Computed degree of spin polarisation near the Fermi level, net spin moment per atom and density of states near the Fermi level: crystals that contain hafnium

For this exercise we took 6 crystals that contain hafnium and calculated their degree of spin polarisation near the Fermi level, net spin moment per atom and density of states near the Fermi level with AM05, using VASP 6.6.1. The results are in the table. All structures had been relaxed with PBE before we ran the calculations described here. Unlike the other columns, the mean atomic mass needed no calculation. We worked it out from the formula.

```
crystal    structure  degree of spin polarisation (%)  net moment per atom (μB)  mean atomic mass (u)  DOS within 0.2 eV of the Fermi level (states/eV per atom)
BaHfTi2O6        R32                             44.2                      0.16                  50.8                                                        0.4
SrHfTi2O6        R32                             39.8                      0.14                  45.8                                                        0.4
HfMnP         P4/nmm                             32.7                      0.59                  88.1                                                        0.5
HfTi2PbO6        R32                             31.6                      0.13                  57.7                                                        0.5
HfRuPb2O6     P4/mmm                              9.4                      0.16                  79.0                                                        0.4
ZrHfCrN3        I4mm                              3.7                      0.44                  60.6                                                        0.3
```

The net spin moment per atom was largest for HfMnP at 0.59 μB and smallest for HfTi2PbO6 at 0.13 μB. Next we compared the net spin moment per atom with the mean atomic mass. Crystals with a larger net spin moment per atom mostly had a higher mean atomic mass as well, though not in every case. Not all crystals followed this. Compared with HfTi2PbO6, BaHfTi2O6 had a larger net spin moment per atom, 0.16 μB against 0.13 μB, and still a lower mean atomic mass, 50.8 u against 57.7 u. We split the table into two groups. The 3 crystals that contain titanium had a mean net spin moment per atom of 0.14 μB, and the rest had a mean of 0.40 μB.